### Calculated transverse speed of sound, density, elastic constant C33 and shear modulus for crystals that contain carbon

For 17 crystals that contain carbon, the transverse speed of sound, density, elastic constant C33 and shear modulus were calculated with PET-OMAD-S in UPET 0.3.1, and the results are collected below.

```
crystal,structure,transverse speed of sound (km/s),density (g/cm³),C33 (GPa),shear modulus (GPa)
GePb5C4,R3m,1.6,9.366,105.4,24
Lu2MgC2,P-3m1,1.9,8.997,169.2,32
Si7C,P-4m2,4.9,2.512,174.5,59
Nb2Si4Ge3C3,P3m1,2.8,4.665,213.6,38
Ta6AlGeC4,P-6m2,2.9,13.141,319.5,111
TaSi2C3,I-4m2,3.5,6.519,335.8,82
Ti2Al3C4,P6_3/mmc,6.0,3.887,345.2,141
TaW5CN5,P3m1,1.4,15.707,368.0,30
Zr2HfCN2,P3m1,4.0,9.281,386.6,148
Zr2NbCN2,P3m1,4.4,7.533,395.0,146
V2C,CdI2 type,3.9,5.970,422.1,89
Hf2TiCN2,P3m1,3.9,11.201,430.2,168
Si4GeCN8,R3m,5.7,4.308,449.4,139
TaVC2,P-6m2,3.7,10.829,547.5,148
TiTaWC3,I4mm,3.6,11.960,590.3,159
TiMoCN,P4/mmm,4.4,7.188,631.4,137
WMo2C3,P-6m2,4.5,11.153,783.9,226
```

The shear modulus and the elastic constant C33 largely go together: a higher shear modulus usually comes with a higher elastic constant C33. One exception is Zr2HfCN2, which has a higher shear modulus than TiMoCN (148 GPa against 137 GPa) but a lower elastic constant C33 (386.6 GPa against 631.4 GPa). Among these crystals, GePb5C4 has the lowest shear modulus, 24 GPa, and WMo2C3 the highest, 226 GPa.